Calculated distance to the site's neighbours and change in volume per atom of point defects in crystals that contain aluminium

The table lists the distance to the site's neighbours and change in volume per atom of 14 point defects in crystals that contain aluminium, which we calculate with r2SCAN in the unnamed code.

```
crystal    crystal structure                      defect  mean distance to neighbours (Å)  change in volume (%)
AlRu               CsCl type  Cu-doped, cell of 32 atoms                           2.5563                 -0.32
AlGaBi2                   Cm  As-doped, cell of 24 atoms                           2.5357                 -2.85
Al12CuRu                Amm2  Ga-doped, cell of 56 atoms                           2.8342                  0.05
Al4Ni3Rh              P4/mmm  Cu-doped, cell of 32 atoms                           2.4984                  0.54
Zn3Al2Pt3                 Pm  Pb-doped, cell of 32 atoms                           2.9802                  4.50
Al5As2P3                 R3m  Sn-doped, cell of 40 atoms                           2.5942                  1.36
Al8SbAs7                  C2                    3.57% Sn                           2.6409                  0.89
Mg2AlAgS4              I-42m  Cu-doped, cell of 40 atoms                           2.3208                 -1.23
Al3Ir               P6_3/mmc  Cu-doped, cell of 48 atoms                           2.6970                 -0.38
AlGa5P3N3               P3m1   C-doped, cell of 48 atoms                           2.0217                 -0.30
Sc7AlN8                 C2/m   S-doped, cell of 32 atoms                           2.4104                  3.25
Ti4AlN3             P6_3/mmc                     16.7% C                           2.1267                  0.84
Al7As5P2                 R3m  Sn-doped, cell of 56 atoms                           2.6108                  0.71
Al5Rh2              P6_3/mmc  Ir-doped, cell of 28 atoms                           2.5258                  0.41
```

Pb-doped Zn3Al2Pt3 gives the largest distance to the site's neighbours, 2.9802 Å. At the other end, C-doped AlGa5P3N3 gives 2.0217 Å. We find no clear connection between the change in volume per atom and the distance to the site's neighbours here.